## Films that contain arsenic: band gap and ionisation energy

The table lists the band gap and ionisation energy of 18 films that contain arsenic. All values were calculated with PW91 in GPAW. The input structures had been relaxed with PBE first.

```
crystal	crystal structure	film	band gap (eV)	ionisation energy (eV)
Ga5InAs3P3(10-10)	P31m	6.0 Å	1.0	5.531
GaIn2As2P(100)	Imm2	8.4 Å	1.0	5.037
Co2SbAsS2(001)	P2_1	17.2 Å	0.3	4.858
CaGa2As2(11-20)	R-3m	8.1 Å	0.3	3.782
Al3Ga2As2P3(100)	Imm2	7.9 Å	1.3	5.504
Ga2AsP(110)	Pmc2_1	6.9 Å	1.4	5.212
In2AsP(11-20)	R3m	8.6 Å	1.0	5.115
AlGaAsN(11-20)	R3m	5.3 Å	0.6	4.868
Al4Ga6Sb5As5(11-20)	–	9 Å, As at the surface	0.8	4.772
Cd2Si2BiAs3(11-20)	–	8 Å, Bi at the surface	0.2	4.303
AlIn2AsP2(11-20)	P3m1	10.4 Å	1.1	5.220
CdSiAs2(11-20)	–	8 Å, As at the surface	0.3	4.815
Si15As2N18(0001)	–	7 Å, As at the surface	1.1	5.378
Ga5AsP4(100)	Imm2	5.9 Å	0.5	5.391
GaInAsP(010)	Cm	4.1 Å	1.7	5.245
AlAs(110)	zinc blende	8.1 Å	1.2	5.414
Al2GaAs3(010)	–	12 Å, As at the surface	1.1	5.207
Cd2Si2SbAs3(11-20)	–	8 Å, Sb at the surface	0.2	4.584
```

Ga5AsP4(100) and AlAs(110) have nearly the same ionisation energy, 5.391 eV and 5.414 eV. Their band gap differs clearly: 0.5 eV against 1.2 eV. A higher ionisation energy usually goes with a larger band gap in this table. Not all pairs follow the trend. Ga5InAs3P3(10-10) has a higher ionisation energy than Ga2AsP(110) (5.531 eV vs. 5.212 eV). Its band gap is smaller, though: 1.0 eV vs. 1.4 eV. Split the table by whether the crystals contain cadmium. The 3 that do have a mean band gap of 0.2 eV. The others have 1.0 eV.